All 8 crystals of space group I-4m2 in the table were calculated in UPET 0.3.1 with PET-OMAD-S, and the Debye temperature, bulk modulus and volume per atom given are the resulting values. It should be kept in mind that this sort of calculation does not establish whether the crystals can be made, and some are purely hypothetical.

```
crystal	elastic Debye temperature (K)	bulk modulus (GPa)	volume per atom (Å³)
LuScP2O8	573	155.34	11.00
Al3PN2	678	143.73	13.20
Si4Ge5Sn	341	69.07	22.52
Si4Ge5Pb	260	67.07	23.00
AlIn6As7	243	55.19	27.43
Al3Sb2As	299	54.37	26.94
BaMgAgGe2	284	53.95	22.89
LiIn2BiSe2	142	32.35	29.47
```

Al3PN2 has the highest Debye temperature in the table, at 678 K, while LiIn2BiSe2 has the lowest Debye temperature, at 142 K. On the whole, crystals with a larger volume per atom have a lower Debye temperature, though the trend is not strict. Comparing Al3PN2 and LuScP2O8 shows an exception. The volume per atom is larger for Al3PN2 (13.20 Å³) than for LuScP2O8 (11.00 Å³). The Debye temperature, however, is higher for Al3PN2 (678 K) than for LuScP2O8 (573 K).